Calculations with r2SCAN+D3(BJ) in GPAW 26.7.0 were carried out for 8 sheets that contain zirconium. The table gives the resulting minimum direct gap and mean nearest-neighbour distance.

| crystal | form | minimum direct gap (eV) | mean nearest-neighbour distance (Å) |
|---|---|---|---|
| ZrSn3Se8 | single layer | 0.555 | 2.71 |
| ZrPbBr6 | 2 layers | 2.988 | 2.68 |
| Zr2TiSe6 | single layer | 0.430 | 2.62 |
| ZrSnSe2S2 | single layer | 0.797 | 2.60 |
| ZrS2 | 4 layers | 1.970 | 2.56 |
| ZrSn2S6 | single layer | 1.773 | 2.56 |
| ZrHfS4 | 2 layers | 1.474 | 2.55 |
| ZrSeS2 | single layer | 1.248 | 2.39 |

- The mean nearest-neighbour distance and the minimum direct gap do not appear to be related in any clear way here.
- Averaged over the 4 crystals that contain selenium, the minimum direct gap is 0.758 eV. For the others the average is 2.051 eV.
- The minimum direct gap ranges from 0.430 eV for Zr2TiSe6 to 2.988 eV for ZrPbBr6.